Using VASP 6.6.1 at the PBEsol0 level, we obtain the minimum direct gaps for 11 crystals that contain cadmium. The table below summarizes them. We take the crystal structures from relaxations carried out beforehand with PBEsol. The formula of each crystal fixes its mean atomic mass, so this column is not a computed result.

```
crystal     structure  minimum direct gap (eV)  mean atomic mass (u)
VCdAsO6           P-1                     3.69                 37.14
Cd2GeSnO6          R3                     3.22                 51.22
VCdBiO6           P-1                     2.88                 52.04
Zn2Cd2SeS3       P3m1                     2.39                 66.34
ZnCdTe2         P-4m2                     2.31                108.25
ZnCd2Te3        I-4m2                     2.22                112.17
Cd3Te2Se         Imm2                     2.00                111.90
CaCdAsCl        P-6m2                     1.37                 65.72
Cd3HgTe3Se        R3m                     1.33                124.95
HgCdSe2         P-4m2                     1.22                117.74
CaCdAsI         P-6m2                     0.44                 88.58
```

A higher mean atomic mass tends to go with a smaller minimum direct gap in this table. Compare ZnCdTe2 with CaCdAsCl. The mean atomic mass of ZnCdTe2 is higher (108.25 u against 65.72 u), while its minimum direct gap is larger (2.31 eV against 1.37 eV). The minimum direct gap spans a range from 0.44 eV for CaCdAsI to 3.69 eV for VCdAsO6. The mean minimum direct gap is 3.26 eV among the 3 crystals that contain oxygen and 1.66 eV among the others.